Below are density, Fermi velocity, density of states near the Fermi level and volume per atom of 17 elemental crystals. None of the values is measured. They were computed in Quantum ESPRESSO 7.5 with AM05.

```
crystal      density (g/cm³)  mean Fermi velocity (×10⁵ m/s)  DOS within 0.2 eV of the Fermi level (states/eV per atom)  volume per atom (Å³)
Mn (fcc)               8.861                            4.16                                                       1.42                  10.3
Co (fcc)               9.461                            3.87                                                       1.12                  10.3
Ni (I4/mmm)            9.356                            3.10                                                       1.45                  10.4
Co (bcc)               9.340                            3.19                                                       1.48                  10.5
Fe (bcc)               8.603                            4.07                                                       0.93                  10.8
Cu (fcc)               9.412                           10.82                                                       0.30                  11.2
Cu (bcc)               9.366                           10.76                                                       0.31                  11.3
Ru (fcc)              12.630                            7.09                                                       1.02                  13.3
Mo (hcp)              10.217                            5.26                                                       1.28                  15.6
Al (fcc)               2.786                           14.96                                                       0.38                  16.1
Au (fcc)              19.299                           13.45                                                       0.28                  16.9
Au (R-3m)             19.291                           12.75                                                       0.29                  17.0
Au (hcp)              19.277                           12.96                                                       0.30                  17.0
Nb (fcc)               8.551                            5.28                                                       1.46                  18.0
Sb (bcc)               7.847                           14.67                                                       0.60                  25.8
Te (Pm-3m)             6.738                           15.44                                                       0.58                  31.4
Cs (bcc)               1.876                            5.47                                                       1.29                 117.6
```

The highest density of states near the Fermi level belongs to Co (bcc), at 1.48 states/eV per atom. The lowest belongs to Au (fcc), at 0.28 states/eV per atom. Sorting by density of states near the Fermi level roughly reverses the order by Fermi velocity. The crystals with a higher density of states near the Fermi level mostly show a lower Fermi velocity. Te goes against this trend. Its density of states near the Fermi level is higher than that of Au (R-3m), 0.58 states/eV per atom against 0.29 states/eV per atom. Yet its Fermi velocity is higher, 15.44 ×10⁵ m/s against 12.75 ×10⁵ m/s. One more case is Nb against Co (fcc). For density of states near the Fermi level, Nb has 1.46 states/eV per atom and Co (fcc) has 1.12 states/eV per atom. For Fermi velocity, Nb has 5.28 ×10⁵ m/s and Co (fcc) has 3.87 ×10⁵ m/s. Nb thus combines the higher density of states near the Fermi level with the higher Fermi velocity.